Calculated formation energy, density of states near the Fermi level and volume per atom of crystals of space group P4/mmm

Here are 7 crystals of space group P4/mmm, each with its formation energy, density of states near the Fermi level and volume per atom as calculated using LDA in GPAW 26.7.0. As a rule, LDA underestimates volumes by a small margin, so the densities it gives are somewhat high.

```
crystal    formation energy (eV/atom)  DOS within 0.2 eV of the Fermi level (states/eV per atom)  volume per atom (Å³)
ZrTiN2                          -2.10                                                      0.390                10.418
RuSnPb2O6                       -1.44                                                      0.422                12.332
VPt                             -0.57                                                      0.670                13.469
Al4CoPt                         -0.55                                                      0.470                15.641
Hg2Pd                           -0.21                                                      0.402                20.900
NbMo3                           -0.09                                                      0.501                15.438
Hg2Ir                            0.15                                                      0.450                20.450
```

A larger volume per atom tends to go with a higher formation energy in this table. The comparison of Al4CoPt with NbMo3 goes against the trend. With 15.641 Å³ to 15.438 Å³, Al4CoPt has the larger volume per atom, but with -0.55 eV/atom to -0.09 eV/atom, its formation energy is the lower of the two. Hg2Pd has the largest volume per atom in the table, 20.900 Å³, and ZrTiN2 the smallest volume per atom, 10.418 Å³.